Computed density, band gap and volume per atom of crystals that contain strontium

I calculated the density, band gap and volume per atom of 10 crystals that contain strontium with optB88-vdW, using SIESTA, and collected the results in the following table.

```
crystal             density (g/cm³)  band gap (eV)  volume per atom (Å³)
Sr3As2 (R-3c)                  3.70           0.98                37.074
BaSrZr2S6 (P-6m2)              3.97           0.00                25.086
Sr2LaNbO6 (Fm-3m)              5.17           3.00                16.162
BaSr3O4 (Pm-3m)                5.21           2.53                18.507
Sr2TiNbO6 (P4/mmm)             5.36           0.00                12.766
BaSrTi2O6 (I4mm)               5.46           1.80                12.677
BaSrZr2O6 (Fm-3m)              5.65           3.17                14.794
BaSrLaRuO6 (R3)                6.01           0.26                15.508
SrHfAl2O6 (R32)                6.60           3.66                10.463
Sr2TaSnO6 (P4/mmm)             6.66           0.00                14.238
```

Of all the crystals in the table, Sr2TaSnO6 had the highest density (6.66 g/cm³), and Sr3As2 had the lowest density (3.70 g/cm³). When the crystals were compared, those with a larger volume per atom mostly had a lower density. This did not hold for BaSrLaRuO6 and Sr2TiNbO6. The volume per atom of BaSrLaRuO6 was larger, 15.508 Å³ against 12.766 Å³, yet its density was higher, 6.01 g/cm³ against 5.36 g/cm³. The higher density of BaSrLaRuO6 came from its heavier atoms. Its mean atomic mass was 56 u, compared with 41 u for Sr2TiNbO6, and this outweighed its larger volume per atom.